## Crystals of two elements: maximum atomic spin moment and density of states near the Fermi level

This table lists the maximum atomic spin moment and density of states near the Fermi level of 8 crystals of two elements, which I calculated with rSCAN in VASP 6.6.1. The structures used here had already been relaxed with PBE.

```
crystal   structure  max. spin moment of an atom (μB)  DOS within 0.2 eV of the Fermi level (states/eV per atom)
MnPt3    Cu3Au type                             4.045                                                       0.73
Tb3Al    Cu3Au type                             6.093                                                       0.79
Co3Rh    Cu3Au type                             2.055                                                       0.80
FeNi           C2/m                             2.908                                                       0.80
Co3Pd         P-6m2                             1.971                                                       0.82
Co3Rh         P-6m2                             1.961                                                       0.84
MnFe3        P4/mmm                             3.023                                                       1.05
Ni2Pd          Immm                             0.853                                                       1.34
```

I find the highest density of states near the Fermi level for Ni2Pd (1.34 states/eV per atom) and the lowest density of states near the Fermi level for MnPt3 (0.73 states/eV per atom). I see a tendency for crystals with a higher density of states near the Fermi level to have a smaller maximum atomic spin moment, with some exceptions. This does not hold for MnFe3 and Co3Rh (Cu3Au type): MnFe3 has the higher density of states near the Fermi level of the two, 1.05 states/eV per atom against 0.80 states/eV per atom, and still the larger maximum atomic spin moment, 3.023 μB against 2.055 μB. With density of states near the Fermi level values of 0.79 states/eV per atom and 0.80 states/eV per atom, Tb3Al and Co3Rh (Cu3Au type) are almost alike in this respect. Their maximum atomic spin moment values, 6.093 μB and 2.055 μB, are not.